# Crystals of two elements, calculated minimum direct gap and volume per atom

The following values of minimum direct gap and volume per atom were calculated for 13 crystals of two elements with SCAN, using VASP.

```
crystal,minimum direct gap (eV),volume per atom (Å³)
SiO2 (P3_221),6.8,12.580
SiO2 (P6_222),6.4,13.598
ZrO2 (I4_1/amd),4.7,14.328
Rb2Se (antifluorite),2.5,43.126
MgTe (wurtzite),3.1,33.589
NaI (rock salt),4.5,33.132
PbTe (NiAs type),0.3,34.897
LiI (zinc blende),5.0,32.648
PbTe (rock salt),0.9,34.323
CaSe (rock salt),3.5,26.106
BeSe (zinc blende),5.0,17.115
SiGe (P-3m1),1.0,21.314
Si5Ge (C2/m),1.1,20.393
```

- Crystals with a larger minimum direct gap tend to have a smaller volume per atom.
- The tendency does not hold for NaI and Si5Ge. Although NaI has the larger minimum direct gap, 4.5 eV compared with 1.1 eV, its volume per atom of 33.132 Å³ is larger than the 20.393 Å³ of Si5Ge.
- At 6.8 eV, the minimum direct gap of SiO2 (P3_221) is the largest in the set. That of PbTe (NiAs type), 0.3 eV, is the smallest.